### Computed change in volume per atom, distance to the site's neighbours and maximum gap near the Fermi level across point defects in crystals that contain zirconium

For 10 point defects in crystals that contain zirconium, the change in volume per atom, distance to the site's neighbours and maximum gap near the Fermi level were calculated with PBE using VASP 6.6.1, and the results are given below.

<table>
<tr><th>crystal</th><th>crystal structure</th><th>defect</th><th>change in volume (%)</th><th>mean distance to neighbours (Å)</th><th>max. gap near the Fermi level (eV)</th></tr>
<tr><td>Ba2ZrTiO6</td><td>P4mm</td><td>8.33% N</td><td>1.2</td><td>2.1069</td><td>1.2</td></tr>
<tr><td>Ba2ZrSnO6</td><td>Fm-3m</td><td>V-doped, cell of 40 atoms</td><td>−1.9</td><td>2.0072</td><td>1.9</td></tr>
<tr><td>Mg2Zr3O8</td><td>P6_3mc</td><td>Bi-doped, cell of 26 atoms</td><td>2.0</td><td>2.2497</td><td>2.4</td></tr>
<tr><td>BaZrO3</td><td>P4/mmm</td><td>5.56% Cl, +1.5% biaxial strain in the (001) plane</td><td>0.9</td><td>2.4383</td><td>2.9</td></tr>
<tr><td>CaZrO3</td><td>cubic perovskite</td><td>12.5% Nb</td><td>−1.1</td><td>2.0152</td><td>2.9</td></tr>
<tr><td>ZrHfSi2O8</td><td>I-4m2</td><td>12.5% N</td><td>1.9</td><td>1.7268</td><td>3.0</td></tr>
<tr><td>ZrSiO4</td><td>I4_1/amd</td><td>N-doped, cell of 36 atoms</td><td>0.6</td><td>1.7193</td><td>3.2</td></tr>
<tr><td>Zr3HfO8</td><td>P-42m</td><td>Ti-doped, cell of 24 atoms</td><td>−2.4</td><td>1.8900</td><td>3.4</td></tr>
<tr><td>ZrO2</td><td>C2/m</td><td>8.33% Y</td><td>1.6</td><td>2.2625</td><td>4.0</td></tr>
<tr><td>Y4ZrHfO10</td><td>Amm2</td><td>Ca-doped, cell of 32 atoms</td><td>0.5</td><td>2.3535</td><td>4.4</td></tr>
</table>

Of all entries, Bi-doped Mg2Zr3O8 has the largest change in volume per atom, 2.0 %, and Ti-doped Zr3HfO8 the smallest, −2.4 %. The data give no sign of a clear connection between distance to the site's neighbours and change in volume per atom.